### Table of formation energy and elastic constant C12 for crystals that contain tellurium

For each of 17 crystals that contain tellurium, the file records the formation energy and elastic constant C12 as calculated with SevenNet-l3i5 using SevenNet.

| crystal | structure | formation energy (eV/atom) | C12 (GPa) |
|---|---|---|---|
| MnCdTe2 | R3m | -0.293 | 30.66 |
| In3Te2S | P-3m1 | -0.333 | 33.34 |
| BeHg2Te2Se | I-4m2 | -0.229 | 25.54 |
| CdPbTe2 | R3m | -0.352 | 22.18 |
| YAgTeS | R3m | -1.068 | 55.35 |
| MnCdTe2 | P312 | -0.188 | 42.30 |
| AlGaTeO6 | P-42_1m | -1.800 | 136.22 |
| SnTe2 | Fd-3m | -0.084 | 14.45 |
| ZnHgTeSe | P3m1 | -0.361 | 33.78 |
| Zn4TeSeS2 | P-4m2 | -0.668 | 33.74 |
| ZnTe | P6_422 | -0.332 | 32.25 |
| SnPb2TeSe2 | P-3m1 | -0.469 | 25.09 |
| PbTe | rock salt | -0.419 | 9.11 |
| Mn2ZnCdTe4 | R3m | -0.289 | 27.91 |
| Zn2CdHg3Te6 | P3m1 | -0.300 | 30.06 |
| Mn3Zn2CdTe6 | P312 | -0.144 | 42.32 |
| Eu3Te2S | P-3m1 | -1.807 | 13.89 |

Across the set, formation energy ranges from -1.807 eV/atom for Eu3Te2S to -0.084 eV/atom for SnTe2. No consistent link between elastic constant C12 and formation energy is apparent in these data. The mean formation energy is -0.969 eV/atom for the 4 crystals that contain sulfur and -0.405 eV/atom for those that do not.